### Formation energy, density of states near the Fermi level, density and volume per atom in crystals that contain barium

The table holds the formation energy, density of states near the Fermi level, density and volume per atom of 10 crystals that contain barium. All values are my own calculations with RPBE, run in SIESTA 5.4.2.

```
crystal,formation energy (eV/atom),DOS within 0.2 eV of the Fermi level (states/eV per atom),density (g/cm³),volume per atom (Å³)
BaGa4Cu3 (P4/mmm),-0.1742,0.5,6.2,20.3
BaSrGa8 (C2/m),-0.4567,0.3,5.5,23.8
BaCu2As2 (C2/m),-0.5388,0.4,6.2,22.1
Ba4AlSn3 (Pmm2),-0.6517,0.5,4.7,41.2
BaNi2As2 (C2/m),-0.6548,0.8,6.3,21.2
BaPd2As2 (C2/m),-0.7649,0.5,7.3,22.8
Cs2BaTiS4 (P-3m1),-1.3439,0.8,3.8,31.6
Cs2BaHfS4 (P-3m1),-1.4484,0.9,4.5,32.5
Cs2BaZrS4 (P-3m1),-1.4829,1.0,3.9,33.0
BaIrO3 (cubic perovskite),-1.5001,0.9,9.1,13.8
```

The density of states near the Fermi level ranges from 0.3 states/eV per atom for BaSrGa8 to 1.0 states/eV per atom for Cs2BaZrS4. On the whole, the formation energy is lower where the density of states near the Fermi level is higher.

BaGa4Cu3 does not fit this: its density of states near the Fermi level is higher than that of BaCu2As2 (0.5 states/eV per atom against 0.4 states/eV per atom), yet its formation energy is higher (-0.1742 eV/atom against -0.5388 eV/atom). In the series Cs2BaTiS4 0.8 states/eV per atom, Cs2BaZrS4 1.0 states/eV per atom, Cs2BaHfS4 0.9 states/eV per atom, where only one element changes down its group, the density of states near the Fermi level does not change in one direction.